Degree of spin polarisation near the Fermi level and Fermi velocity for a set of crystals that contain manganese

The following table gives the calculated degree of spin polarisation near the Fermi level and Fermi velocity for each of 7 crystals that contain manganese. All values were obtained with PBE in VASP.

```
crystal	degree of spin polarisation (%)	mean Fermi velocity (×10⁵ m/s)
MnW (Cmmm)	39	4.6
Mn2AlGa (Pmmm)	36	4.2
MnW (R-3m)	14	4.2
MnSe (NiAs type)	12	4.0
MnS (NiAs type)	29	3.6
MnB (Cmcm)	2	3.2
ZrMnAlCo (F-43m)	93	1.4
```

The highest degree of spin polarisation near the Fermi level in the table belongs to ZrMnAlCo (93 %), the lowest to MnB (2 %). In this table, the degree of spin polarisation near the Fermi level and the Fermi velocity show no clear relation to each other.